## Crystals of three elements: mean nearest-neighbour distance and density

Mean nearest-neighbour distance and density were calculated for 7 crystals of three elements with PET-OMat-S+D3(BJ) in UPET and are collected below. Mean atomic mass is not a calculated result. It follows from the formula.

```
crystal   structure  mean nearest-neighbour distance (Å)  mean atomic mass (u)  density (g/cm³)
WMoSe4         C2/m                                2.530                 99.28             8.29
ZrHfO4       P2_1/m                                2.065                 55.62             8.27
Cd2Sb2O7      Fd-3m                                2.061                 52.76             6.89
GaInAs2        P3m1                                2.513                 83.60             5.39
AlGa2N3        P3m1                                1.922                 34.74             5.18
Ga3As2P       I-4m2                                2.416                 65.00             4.91
CsCu2Cl3       Cmcm                                2.498                 61.06             4.02
```

WMoSe4 has the largest mean nearest-neighbour distance in the table, 2.530 Å. AlGa2N3 has the smallest, 1.922 Å. In most rows a larger mean nearest-neighbour distance goes with a higher mean atomic mass. CsCu2Cl3 and Ga3As2P go against the trend. Mean nearest-neighbour distance: 2.498 Å and 2.416 Å. Mean atomic mass: 61.06 u and 65.00 u, so the mean atomic mass of CsCu2Cl3 is lower.